## Table of mean nearest-neighbour distance and lattice parameter c for crystals of space group P4/nmm that contain nitrogen

What follows is a table of mean nearest-neighbour distance and lattice parameter c for 9 crystals of space group P4/nmm that contain nitrogen, computed with VASP 6.6.1 at the TPSS level.

```
crystal  mean nearest-neighbour distance (Å)  c (Å)
TaCrN                                  2.106  7.369
TaMoN                                  2.196  7.828
TiTaN                                  2.213  7.964
TaNbN                                  2.239  8.049
GaAlN2                                 2.039  8.342
TiAlN2                                 2.032  8.417
SrZnNF                                 2.296  8.444
ScAlN2                                 2.018  8.461
TaAlN                                  2.310  9.036
```

There is no evident connection between the mean nearest-neighbour distance and the lattice parameter c of the crystals listed here. Among the crystals listed, the largest mean nearest-neighbour distance belongs to TaAlN (2.310 Å) and the smallest mean nearest-neighbour distance to ScAlN2 (2.018 Å).